# Sheets that contain gallium: computed minimum direct gap and ionisation energy

Using GPAW with HSE06@PBE, the minimum direct gap and ionisation energy were calculated for 12 sheets that contain gallium, and the table below gives the values. Structural relaxation had already been done with PBE+D3(BJ), and the calculations use those structures.

| crystal | form | minimum direct gap (eV) | ionisation energy (eV) |
|---|---|---|---|
| LiGaCl4 | 3 layers | 4.616 | 8.8 |
| Li3AlGa2S6 | single layer | 3.811 | 7.7 |
| Ga3SeS2 | single layer | 3.205 | 6.6 |
| GaTeCl | 3 layers | 3.007 | 7.0 |
| GaS | turned 180°, S over a hollow | 2.992 | 6.5 |
| Ga2Te2ICl | 2 layers | 2.553 | 6.2 |
| GaIn2Se3 | single layer | 2.397 | 6.3 |
| GaIn2Se2S | single layer | 2.378 | 6.5 |
| GaSe | 2 layers | 2.280 | 5.8 |
| GaTe | turned 180°, Te over Te | 2.165 | 5.3 |
| Ga4TeSe2S | 2 layers | 2.091 | 5.6 |
| Ga2In2TeS3 | 2 layers | 1.744 | 5.8 |

On the whole, a larger minimum direct gap goes with a higher ionisation energy in this table. For Ga2Te2ICl and GaIn2Se2S the tendency does not hold. With 2.553 eV, the minimum direct gap of Ga2Te2ICl is larger than the 2.378 eV of GaIn2Se2S, yet its ionisation energy, 6.2 eV, is lower than 6.5 eV. Averaged over the 3 crystals that contain chlorine, the minimum direct gap is 3.392 eV. For the remaining crystals the mean is 2.563 eV. The minimum direct gap spans from 1.744 eV for Ga2In2TeS3 up to 4.616 eV for LiGaCl4.